Change in volume per atom and distance to the site's neighbours computed for point defects in crystals that contain oxygen

For 11 point defects in crystals that contain oxygen, change in volume per atom and distance to the site's neighbours were computed at the MACE-MPA-0 level with MACE 0.3.16, as listed below.

\begin{tabular}{lrrrr}
\hline
crystal & crystal structure & defect & change in volume (\%) & mean distance to neighbours (Å) \\
\hline
BaBe3O4 & P-62c & F-doped, cell of 64 atoms & 0.3 & 1.8884 \\
Mg2Zn2CdO5 & R3m & 16.7\% Fe & 0.2 & 1.9492 \\
Al3InO6 & R3 & 4.17\% N & 0.7 & 1.9546 \\
Li2NbAsO6 & R3 & W-doped, cell of 40 atoms & -0.3 & 1.9619 \\
Ta3NbN4O4 & Cm & 25\% C & 0.9 & 1.9859 \\
LaLuO3 & P3m1 & Hf-doped, cell of 30 atoms & -0.8 & 2.0367 \\
ZrHfO4 & I-4m2 & Ga-doped, cell of 30 atoms & -1.4 & 2.0516 \\
AgO & P4\_2/mmc & 25\% Li & -8.0 & 2.0676 \\
BaZrO3 & cubic perovskite & 4.17\% N & 0.3 & 2.1061 \\
MgZnO2 & R-3m & Li-doped, cell of 32 atoms & -1.2 & 2.1858 \\
HfO2 & P4\_2/nmc & La-doped, cell of 24 atoms & 10.0 & 2.3915 \\
\hline
\end{tabular}

The distance to the site's neighbours ranges from 1.8884 Å for F-doped BaBe3O4 to 2.3915 Å for La-doped HfO2. No clear relation between distance to the site's neighbours and change in volume per atom appears in this table.